Computed volume per atom, band gap on the k-point mesh and maximum atomic spin moment for a set of crystals that contain lead

The table lists the volume per atom, band gap on the k-point mesh and maximum atomic spin moment of 9 crystals that contain lead, calculated with PBE+U in VASP. Gaps under 0.1 eV are given as zero.

```
crystal	volume per atom (Å³)	gap on the k-point mesh (eV)	max. spin moment of an atom (μB)
Ni4Pb2O9F2 (C2/m)	11.83	0.00	1.5
VPbBO5 (P3_1)	13.73	2.96	0.0
LiMn2PbF9 (C2/c)	13.95	0.97	3.9
CrAgPbF6 (P-31c)	16.46	2.60	2.9
FeAgPbF6 (P-31c)	16.61	2.17	4.4
BaGd2PbO5 (P4/mbm)	16.83	0.58	6.8
Gd3Ni6Pb2 (Im-3m)	18.22	0.00	7.0
GdV6Sn4Pb2 (P6/mmm)	19.26	0.00	6.9
Eu3Ir4Pb4 (I-43m)	26.15	0.00	6.8
```

In most cases, a larger volume per atom was accompanied by a larger maximum atomic spin moment. Compared with Gd3Ni6Pb2, Eu3Ir4Pb4 had a larger volume per atom (26.15 Å³ against 18.22 Å³) but a smaller maximum atomic spin moment (6.8 μB against 7.0 μB), contrary to the trend. The maximum atomic spin moment ranged from 0.0 μB for VPbBO5 to 7.0 μB for Gd3Ni6Pb2.